**Log entry, films with (110) faces: ionisation energy and minimum direct gap**

The table below lists the ionisation energy and minimum direct gap of 14 films with (110) faces, all calculated with PBE in PySCF 2.15.1. We did not relax the structures again here. They come from an earlier relaxation with PBEsol.

```
crystal        crystal structure                   film  ionisation energy (eV)  minimum direct gap (eV)
ZnS(110)             zinc blende                 15.2 Å                     6.0                     2.37
AlP(110)             zinc blende                 15.5 Å                     5.8                     1.66
ZnSe(110)            zinc blende                  6.0 Å                     5.6                     2.10
InP(110)             zinc blende                  8.3 Å                     5.2                     1.35
CdTe(110)            zinc blende                  7.0 Å                     5.2                     1.63
AlN(110)             zinc blende                  4.6 Å                     5.1                     2.07
In2PN(110)                     –  8 Å, N at the surface                     4.8                     0.34
InAs(110)            zinc blende                  6.4 Å                     4.8                     0.91
PbSe(110)              rock salt                  4.4 Å                     4.7                     1.74
GaSb(110)            zinc blende                  4.3 Å                     4.7                     1.30
VGaS4(110)                  Cmcm                  5.6 Å                     4.6                     0.90
PbS(110)               rock salt                  8.3 Å                     4.5                     1.33
Pb3TeSe2(110)             I4/mmm                  6.2 Å                     4.3                     1.01
GeSnTeSe(110)               P4mm                 11.8 Å                     4.3                     0.66
```

If we take only the 3 crystals that contain lead, the ionisation energy averages 4.5 eV. Over the remaining crystals it averages 5.1 eV. On the whole, the minimum direct gap goes up as the ionisation energy goes up. Expect some exceptions. For In2PN(110) and PbS(110) the rule breaks down. The ionisation energy is 4.8 eV for In2PN(110) and 4.5 eV for PbS(110), while the minimum direct gap is 0.34 eV for In2PN(110) and 1.33 eV for PbS(110), so the minimum direct gap of In2PN(110) is smaller.